## The Poisson's ratio and mean nearest-neighbour distance of crystals that contain indium

I used MACE with MACE-MPA-0+D3(BJ) to calculate the Poisson's ratio and mean nearest-neighbour distance for 14 crystals that contain indium. The table gives the values I obtained.

```
crystal,Poisson's ratio,mean nearest-neighbour distance (Å)
InSbSe3 (R3m),0.3371,2.77
GaIn3Te4 (P3m1),0.2706,2.74
In6Se5S (Cm),0.2673,2.63
InS (R-3m),0.2448,2.53
Al4Ga2In2Te3Se5 (Pm),0.2683,2.52
AlGa3In2As6 (C222),0.3212,2.50
GaIn3AsP3 (Pm),0.3210,2.48
AlGaIn2Se2S2 (Pm),0.2431,2.48
GaIn3P4 (Amm2),0.3123,2.47
GaInP2 (P3m1),0.3083,2.41
YScIn2N4 (C2/m),0.2512,2.29
Sr2InSbO6 (P4/mmm),0.2735,2.16
ScInO3 (R32),0.3158,2.11
ScGa2InO6 (R3),0.3090,1.97
```

I found the largest mean nearest-neighbour distance for InSbSe3, at 2.77 Å, while the smallest belongs to ScGa2InO6, at 1.97 Å. The Poisson's ratio and the mean nearest-neighbour distance do not seem to be related in any clear way here. A similar Poisson's ratio does not mean a similar mean nearest-neighbour distance here. GaIn3Te4 and Sr2InSbO6 have Poisson's ratios of 0.2706 and 0.2735, but mean nearest-neighbour distances of 2.74 Å and 2.16 Å.